Crystals that contain hydrogen: mean nearest-neighbour distance and minimum direct gap

For this exercise, 13 crystals that contain hydrogen were calculated with rVV10 in the unnamed code, and the table gives their mean nearest-neighbour distance and minimum direct gap.

```
crystal              mean nearest-neighbour distance (Å)  minimum direct gap (eV)
H3Se2C4NO (P-1)                                   1.3339                     0.57
H2C5S2BrN2 (P2_1/c)                               1.3603                     1.16
H2C3S2 (P2_1/c)                                   1.3166                     1.22
H2C11OF4 (P-1)                                    1.2915                     1.93
H8SeC9 (P2_1/c)                                   1.2077                     2.40
H3C4S (P2_1/c)                                    1.2052                     2.52
AsH5C4SO4 (P-1)                                   1.2821                     2.58
H8C9S (P2_1/c)                                    1.1990                     2.60
PH5C4SO4 (P-1)                                    1.2669                     2.61
H2C4SN (P2_1/c)                                   1.2734                     2.80
H4C5 (P2_1/c)                                     1.1272                     3.02
HC (Pbca)                                         1.0900                     4.32
SiH9C3Cl (P2_1/m)                                 1.2278                     5.61
```

Looking down the mean nearest-neighbour distance column, the largest value belongs to H2C5S2BrN2 (1.3603 Å) and the smallest to HC (1.0900 Å). If we order the crystals by mean nearest-neighbour distance, the minimum direct gap mostly falls along the list. Check H2C4SN and H3C4S for yourself. H2C4SN has the larger mean nearest-neighbour distance (1.2734 Å, against 1.2052 Å for H3C4S), yet its minimum direct gap (2.80 eV) is larger than that of H3C4S (2.52 eV). Likewise, SiH9C3Cl and H8C9S do not follow the tendency. For SiH9C3Cl we find a mean nearest-neighbour distance of 1.2278 Å and a minimum direct gap of 5.61 eV, for H8C9S a mean nearest-neighbour distance of 1.1990 Å and a minimum direct gap of 2.60 eV. So SiH9C3Cl has the larger mean nearest-neighbour distance, while its minimum direct gap is larger.